# Computed change in volume per atom and distance to the site's neighbours of point defects in crystals that contain silicon

This table gives calculated values of the change in volume per atom and distance to the site's neighbours for 16 point defects in crystals that contain silicon. All values come from PBE calculations run in CP2K.

| crystal | crystal structure | defect | change in volume (%) | mean distance to neighbours (Å) |
|---|---|---|---|---|
| LaTi3Si4 | Pm | 25% Sb | 7.4 | 2.94 |
| TiTaSi4 | P2_1/m | 12.5% Bi | 11.8 | 2.92 |
| SiGe15 | P3m1 | 2.22% Bi | 1.9 | 2.75 |
| TaWSi4 | C2/m | Zr-doped, cell of 36 atoms | 1.1 | 2.72 |
| V3Si | Pm-3n | 12.5% Zn | 0.6 | 2.68 |
| SiGe7 | P3m1 | Sb-doped, cell of 32 atoms | 2.3 | 2.67 |
| Si4Ge3Sn | P3m1 | Sb-doped, cell of 32 atoms | 2.3 | 2.65 |
| SiGe2Pb | R3m | Ga-doped, cell of 28 atoms | 0.2 | 2.55 |
| SiGe5 | I-4m2 | Al-doped, cell of 30 atoms | 0.8 | 2.49 |
| SiGe4 | I-4m2 | 6.25% Al | 0.5 | 2.47 |
| Si2GeC | P6_3mc | P-doped, cell of 32 atoms | 4.9 | 2.38 |
| Si3Ge2C | Imm2 | 25% P | -2.4 | 2.34 |
| Ni2RuSi6 | P-3m1 | 25% Fe | -0.5 | 2.33 |
| Si3Ge2 | C2/m | 8.33% Co | -1.5 | 2.28 |
| TaSi2C3 | P3m1 | Al-doped, cell of 24 atoms | -1.5 | 2.02 |
| Si3C | C2/m | 25% B | 0.5 | 1.68 |

On the whole, the change in volume per atom rises with the distance to the site's neighbours: where the distance to the site's neighbours is larger, the change in volume per atom is mostly larger too. Not every pair fits. Take V3Si with 12.5% Zn (distance to the site's neighbours 2.68 Å, change in volume per atom 0.6 %) and P-doped Si2GeC (distance to the site's neighbours 2.38 Å, change in volume per atom 4.9 %): V3Si with 12.5% Zn has the larger distance to the site's neighbours, yet its change in volume per atom is smaller. Averaged over the 4 crystals that contain carbon, the distance to the site's neighbours comes to 2.10 Å. The other crystals average 2.62 Å.